Crystals of space group I-4: minimum optical phonon frequency and effective hole mass

We calculate the minimum optical phonon frequency and effective hole mass of 10 crystals of space group I-4 with PBEsol, using VASP 6.6.1, and collect the results below.

```
crystal     min. optical phonon at Γ (cm⁻¹)  hole mass (mₑ)
LiZnPSe4                                 47            0.71
AlGaIn2N4                               142            0.32
Al4GaSb5                                 71            0.15
AlGa4As5                                 87            0.10
Al5SbP4                                 111            0.33
LiIn2AgSe4                               38            0.27
BaSrW2O8                                 61            2.60
LiAgB2Te4                                44            0.31
Al2CuAgSe4                               40            0.34
Al5Sb4As                                 79            0.19
```

The effective hole mass ranges from 0.10 mₑ for AlGa4As5 up to 2.60 mₑ for BaSrW2O8. These results do not tie the minimum optical phonon frequency to the effective hole mass in any consistent way.